For 7 crystals that contain oxygen, the band gaps below were calculated with r2SCAN using VASP. Geometries come from a prior relaxation with PBE. Unlike the other columns, the mean atomic mass comes from the formula alone.

```
crystal    structure  mean atomic mass (u)  band gap (eV)
Sr2MnCoO6      Fm-3m                  38.5          0.000
FeRuBi2O6         R3                  67.1          0.000
TiVO4         Pmc2_1                  27.1          0.000
GaInCu2O4      P-3m1                  47.0          0.630
LuInO3          P3m1                  67.6          2.292
LaYSc2O6      P4/mmm                  41.4          3.032
RbLiNb2O6         R3                  37.4          4.403
```

Across these crystals, mean atomic mass and band gap vary without a clear connection. Similar mean atomic mass does not imply similar band gap: FeRuBi2O6 and LuInO3 have 67.1 u and 67.6 u but 0.000 eV and 2.292 eV.

Such calculations leave open whether all of these crystals can be made, and some have never existed beyond paper.